Results for crystals of three elements: maximum atomic spin moment and degree of spin polarisation near the Fermi level

This entry gives the calculated maximum atomic spin moment and degree of spin polarisation near the Fermi level for 8 crystals of three elements, obtained with PBE in VASP. The crystal structures come from an earlier relaxation with a different method, PBEsol.

\begin{tabular}{lrr}
\hline
crystal & max. spin moment of an atom (μB) & degree of spin polarisation (\%) \\
\hline
BaCoS2 (P4/nmm) & 0.16 & 9.1 \\
TaMnGe4 (C2/m) & 1.48 & 10.6 \\
CrReSe6 (P4/m) & 0.79 & 19.3 \\
Mg4OsN4 (P-43m) & 1.04 & 20.6 \\
CoPd6Pt (R-3m) & 2.18 & 22.6 \\
FeCoB2 (I-4m2) & 1.50 & 43.6 \\
ZrVSe4 (P4/mmm) & 1.88 & 49.9 \\
CoNi2Cu (P2/m) & 1.64 & 72.3 \\
\hline
\end{tabular}

No crystal here exceeds CoPd6Pt in maximum atomic spin moment (2.18 μB), and none falls below BaCoS2 (0.16 μB). In most pairs of crystals, the one with the larger maximum atomic spin moment also has the higher degree of spin polarisation near the Fermi level. Against the trend, the degree of spin polarisation near the Fermi level of CoPd6Pt is lower than that of CoNi2Cu, 22.6 % against 72.3 %, although its maximum atomic spin moment is larger, 2.18 μB against 1.64 μB. The maximum atomic spin moment hardly differs between TaMnGe4 and FeCoB2, at 1.48 μB and 1.50 μB, while the degree of spin polarisation near the Fermi level differs clearly, at 10.6 % and 43.6 %.